## Calculated values of effective electron mass, effective hole mass and minimum direct gap for crystals that contain zirconium

Using GPAW, r2SCAN calculations were carried out for 6 crystals that contain zirconium. The table holds their calculated effective electron mass, effective hole mass and minimum direct gap. Before these calculations, the structures were relaxed with PBE. The mean atomic mass column followed directly from each formula and was not calculated.

| crystal | mean atomic mass (u) | electron mass (mₑ) | hole mass (mₑ) | minimum direct gap (eV) |
|---|---|---|---|---|
| ZrHfPb2O6 (P4mm) | 78.01 | 0.3 | 0.6 | 3.045 |
| ZrSnPb2O6 (P4mm) | 72.03 | 0.4 | 1.1 | 2.968 |
| ZrTiPb2O6 (P4mm) | 64.95 | 1.0 | 0.6 | 2.786 |
| ZrSO (half-Heusler) | 46.43 | 0.5 | 0.5 | 1.924 |
| Zr3Si5C8 (P3m1) | 31.89 | 0.9 | 0.4 | 1.071 |
| ZrSi5C6 (P3m1) | 25.31 | 0.8 | 0.8 | 1.244 |

The minimum direct gap mostly rose with the mean atomic mass across the table. Zr3Si5C8 (mean atomic mass 31.89 u, minimum direct gap 1.071 eV) and ZrSi5C6 (mean atomic mass 25.31 u, minimum direct gap 1.244 eV) did not fit: the crystal with the higher mean atomic mass had the smaller minimum direct gap.